Calculated minimum direct gaps are given here for 9 crystals that contain sulfur. The method is PBE+D3(BJ), and the program is Quantum ESPRESSO. The structures used here come from an earlier relaxation with PBEsol. Unlike the other columns, the mean atomic mass follows directly from the formula.

```json
[
  {"crystal": "MgZn2CdS4 (Pm)", "minimum direct gap (eV)": 2.1, "mean atomic mass (u)": 49},
  {"crystal": "SbS2 (C2/c)", "minimum direct gap (eV)": 0.6, "mean atomic mass (u)": 62},
  {"crystal": "Cd2HgS3 (I-4m2)", "minimum direct gap (eV)": 0.5, "mean atomic mass (u)": 87},
  {"crystal": "MgCdS2 (I-42d)", "minimum direct gap (eV)": 2.2, "mean atomic mass (u)": 50},
  {"crystal": "Bi2SO2 (I4/mmm)", "minimum direct gap (eV)": 1.6, "mean atomic mass (u)": 96},
  {"crystal": "Cd5Se2S3 (R3m)", "minimum direct gap (eV)": 0.7, "mean atomic mass (u)": 82},
  {"crystal": "ZnS (zinc blende)", "minimum direct gap (eV)": 2.2, "mean atomic mass (u)": 49},
  {"crystal": "MgZnCd2S4 (P222_1)", "minimum direct gap (eV)": 1.8, "mean atomic mass (u)": 55},
  {"crystal": "ZnS (P6_3mc)", "minimum direct gap (eV)": 2.2, "mean atomic mass (u)": 49}
]
```

The table shows a tendency. As the mean atomic mass grows, the minimum direct gap mostly falls. The tendency fails for MgCdS2 and MgZn2CdS4. The mean atomic mass is 50 u for MgCdS2 and 49 u for MgZn2CdS4. The minimum direct gap is 2.2 eV for MgCdS2 and 2.1 eV for MgZn2CdS4, so that of MgCdS2 is larger. Split the table by whether the crystals contain zinc. The 4 that do have a mean minimum direct gap of 2.1 eV. The others have a mean of 1.1 eV.